## Poisson's ratio, transverse speed of sound and bulk modulus of crystals of space group Pmma

The table lists the Poisson's ratio, transverse speed of sound and bulk modulus of 18 crystals of space group Pmma, as calculated with PET-OMAD-S in UPET.

\begin{tabular}{lrrr}
\hline
crystal & Poisson's ratio & transverse speed of sound (km/s) & bulk modulus (GPa) \\
\hline
MgCd & 0.359 & 1.67 & 49.46 \\
Se & 0.396 & 1.44 & 55.76 \\
SiSn & 0.312 & 2.34 & 58.27 \\
ScTi & 0.330 & 2.58 & 67.32 \\
CdAu & 0.397 & 1.30 & 108.85 \\
Ti2TaVMo2 & 0.363 & 2.40 & 171.15 \\
ZrHfV2Re2 & 0.385 & 1.90 & 181.41 \\
CaZrIr4 & 0.321 & 2.38 & 204.39 \\
NbPt & 0.307 & 2.58 & 225.39 \\
HfTiW2O8 & 0.357 & 2.89 & 233.32 \\
TaPt & 0.311 & 2.36 & 252.98 \\
ZrTaN2 & 0.260 & 3.72 & 273.69 \\
PtMo & 0.288 & 2.95 & 287.77 \\
IrMo & 0.278 & 3.11 & 306.29 \\
PtW & 0.293 & 2.65 & 306.85 \\
PtRe & 0.308 & 2.55 & 321.28 \\
TaMoN2 & 0.282 & 3.66 & 327.04 \\
OsRe & 0.278 & 2.93 & 361.42 \\
\hline
\end{tabular}

Of all entries, the Poisson's ratio is highest for CdAu (0.397) and lowest for ZrTaN2 (0.260). Crystals with a higher transverse speed of sound tend to have a lower Poisson's ratio. An exception is formed by HfTiW2O8 and TaPt: the transverse speed of sound of HfTiW2O8 (2.89 km/s) is higher than that of TaPt (2.36 km/s), yet its Poisson's ratio (0.357) is higher than that of TaPt (0.311). A further exception is given by Ti2TaVMo2 and SiSn. The transverse speed of sound of Ti2TaVMo2 (2.40 km/s) is higher than that of SiSn (2.34 km/s), yet the Poisson's ratio of Ti2TaVMo2 (0.363) is higher than that of SiSn (0.312). Although HfTiW2O8 and OsRe have almost equal transverse speeds of sound, 2.89 km/s and 2.93 km/s, their Poisson's ratios are clearly different, at 0.357 and 0.278.